### On the basal-plane thermal expansion coefficient at 300 K and bulk modulus of elemental crystals

For 13 elemental crystals, the table gives the basal-plane thermal expansion coefficient at 300 K and bulk modulus as calculated with PBEsol in VASP.

```
crystal        basal-plane thermal expansion coefficient at 300 K (×10⁻⁶/K)  bulk modulus (GPa)
Si (P6_3/mmc)                                                           1.8                93.8
As (R-3m)                                                               6.0                56.5
Li (R-3m)                                                              32.4                13.8
Os (hcp)                                                                4.2               444.1
Sr (hcp)                                                               21.1                12.0
B (R-3m)                                                                3.6               218.4
Ba (hcp)                                                               16.7                 8.5
Tc (hcp)                                                                7.4               330.2
C (P6_3/mmc)                                                            1.0               451.3
Ti (P6/mmm)                                                            10.7               119.6
Ir (hcp)                                                                6.2               387.8
Ca (P6_3/mmc)                                                          19.9                18.0
Rh (R-3m)                                                               7.6               295.5
```

- With 451.3 GPa, C has the highest bulk modulus of all, while the bulk modulus of Ba, 8.5 GPa, is the lowest in the table.
- Crystals with a higher bulk modulus tend to have a smaller basal-plane thermal expansion coefficient at 300 K, though not without exception.
- Tc and Si go against this tendency: Tc has the higher bulk modulus of the two (330.2 GPa against 93.8 GPa), yet its basal-plane thermal expansion coefficient at 300 K, 7.4 ×10⁻⁶/K, is larger than that of Si, 1.8 ×10⁻⁶/K.